This section records the elastic constant C12, elastic constant C11, mean nearest-neighbour distance and elastic constant C44 calculated for 9 crystals of three elements. All values came from SevenNet-l3i5 calculations carried out in SevenNet.

```
crystal,structure,C12 (GPa),C11 (GPa),mean nearest-neighbour distance (Å),C44 (GPa)
Ga5CuSe8,F-43m,65,50.39,2.4958,34
Ga5InAs6,P31m,37,93.39,2.5044,24
LaScO3,P3m1,129,162.50,2.1948,48
MgSc3C,Pm-3m,50,166.50,2.4855,35
VRuSi,half-Heusler,176,266.21,2.4625,46
ZrTiO2,P-6,170,280.72,2.1149,108
ScTaO4,I-4m2,100,363.42,2.0081,31
Ta2NbN3,P-6,227,392.88,2.0932,160
Hf3TiN4,Pm-3m,154,508.13,2.2405,99
```

No crystal in the table exceeded Ga5InAs6 in mean nearest-neighbour distance (2.5044 Å), and none fell below ScTaO4 (2.0081 Å). A smaller mean nearest-neighbour distance was usually found in the crystals whose elastic constant C11 was higher. One exception was VRuSi, whose elastic constant C11 of 266.21 GPa was higher than the 162.50 GPa of LaScO3, while its mean nearest-neighbour distance, 2.4625 Å, was larger than that of LaScO3, 2.1948 Å.